**Films that contain lithium and their surface energy and mean nearest-neighbour distance**

The table below lists the surface energy and mean nearest-neighbour distance of 12 films that contain lithium, as calculated with PET-OMat-S in UPET.

\begin{tabular}{lrrrr}
\hline
crystal & crystal structure & film & surface energy (J/m²) & mean nearest-neighbour distance (Å) \\
\hline
Li2GaRh(110) & F-43m & 8.4 Å & 1.0 & 2.5294 \\
LiAgSe(100) & P2\_1 & 12.3 Å & 0.2 & 2.5590 \\
LiMgAs(110) & half-Heusler & 11.0 Å & 0.6 & 2.6379 \\
LiMgSb(110) & half-Heusler & 6.7 Å & 0.5 & 2.6816 \\
LiGa2Ir(110) & Heusler & 4.3 Å & 0.9 & 2.5828 \\
Li2CrF6(100) & P4\_2/mnm & 6.9 Å & 0.8 & 1.8318 \\
LiCl(110) & rock salt & 14.3 Å & 0.3 & 2.4507 \\
Li2AlPd(110) & F-43m & 4.3 Å & 0.8 & 2.5307 \\
LiAg(110) & CsCl type & 9.0 Å & 0.6 & 2.7246 \\
LiMgHgPd(110) & F-43m & 9.2 Å & 0.8 & 2.7577 \\
Li4WO4(101) & I4/m & 5.9 Å & 0.4 & 1.9071 \\
Li4BrCl3(11-20) & R-3m & 5.6 Å & 0.3 & 2.4980 \\
\hline
\end{tabular}

Sorting the crystals by mean nearest-neighbour distance gives no recognizable order in the surface energy. The mean nearest-neighbour distance of LiAgSe(100), 2.5590 Å, lies close to that of Li2AlPd(110), 2.5307 Å. The surface energy, however, is 0.2 J/m² for LiAgSe(100) and 0.8 J/m² for Li2AlPd(110).